This table gives calculated values of the electron affinity, minimum direct gap, surface energy and ionisation energy for 13 films with (010) faces. The calculations were carried out with PBE in VASP 6.6.1.

```
crystal           crystal structure    film  electron affinity (eV)  minimum direct gap (eV)  surface energy (J/m²)  ionisation energy (eV)
TaGaO4(010)                  Pmc2_1   5.0 Å                     4.5                     3.33                  0.281                   7.870
Al2GaIn2As5(010)                 Cm   4.2 Å                     3.6                     1.77                  0.443                   5.328
ScInS3(010)                      Cm   3.8 Å                     4.2                     2.17                  0.234                   6.387
Y2O3(010)                      Pbcn   5.8 Å                     2.7                     2.76                  1.343                   5.355
ZnWO4(010)                     P2/c  11.6 Å                     4.2                     3.10                  0.257                   7.241
YIn2N3(010)                    Immm   9.7 Å                     3.7                     0.35                  0.755                   4.057
Pt3Te4Se2(010)                   Cm   4.0 Å                     4.3                     0.77                  0.340                   5.055
Ga2SiGeO7(010)                   Cm  12.2 Å                     5.3                     2.01                  1.369                   7.212
LuTaO4(010)                      Pc  15.3 Å                     3.6                     3.87                  0.920                   7.401
Mg2ZnCdO4(010)                 Amm2  16.0 Å                     4.6                     1.10                  0.886                   5.599
Al2GaInN4(010)                   Cm   4.9 Å                     4.3                     0.97                  1.744                   5.276
VInO4(010)                     P2/c  17.2 Å                     5.2                     1.62                  0.458                   6.822
Li4SiGeS6(010)                   Cm  17.7 Å                     3.6                     2.46                  0.226                   5.954
```

Of all the entries, YIn2N3(010) shows the smallest minimum direct gap and LuTaO4(010) the largest, with values of 0.35 eV and 3.87 eV respectively. In general, the ionisation energy is higher where the minimum direct gap is larger, with some exceptions. The comparison of Y2O3(010) with VInO4(010) runs against this pattern. Although Y2O3(010) has a larger minimum direct gap (2.76 eV versus 1.62 eV), its ionisation energy of 5.355 eV is lower than that of VInO4(010) (6.822 eV). Another case that runs against the tendency involves Al2GaIn2As5(010) and Mg2ZnCdO4(010). The minimum direct gap is larger for Al2GaIn2As5(010), at 1.77 eV, than for Mg2ZnCdO4(010), at 1.10 eV, whereas the ionisation energy is lower for Al2GaIn2As5(010) (5.328 eV) than for Mg2ZnCdO4(010) (5.599 eV).